The lattice parameter a and minimum direct gap of 6 crystals of space group P3m1 that contain sulfur are collected here. Each value is the result of a calculation with r2SCAN+D3(BJ) in the unnamed plane-wave code.

\begin{tabular}{lrr}
\hline
crystal & a (Å) & minimum direct gap (eV) \\
\hline
HfSn2SeS5 & 3.676 & 1.6 \\
Ga4Se3S & 3.711 & 1.6 \\
W2Mo2Se3S5 & 3.215 & 1.0 \\
ZrSn2SeS5 & 3.690 & 1.5 \\
TiSn2SeS5 & 3.614 & 0.4 \\
W2Se3S & 3.263 & 1.3 \\
\hline
\end{tabular}

In most pairs of crystals, the one with the larger lattice parameter a also has the larger minimum direct gap. Not every crystal fits. ZrSn2SeS5 has the larger lattice parameter a (3.690 Å, against 3.676 Å for HfSn2SeS5) but the smaller minimum direct gap (1.5 eV, against 1.6 eV). One element is exchanged down its group, and the minimum direct gap goes up with each exchange: TiSn2SeS5 0.4 eV, ZrSn2SeS5 1.5 eV, HfSn2SeS5 1.6 eV.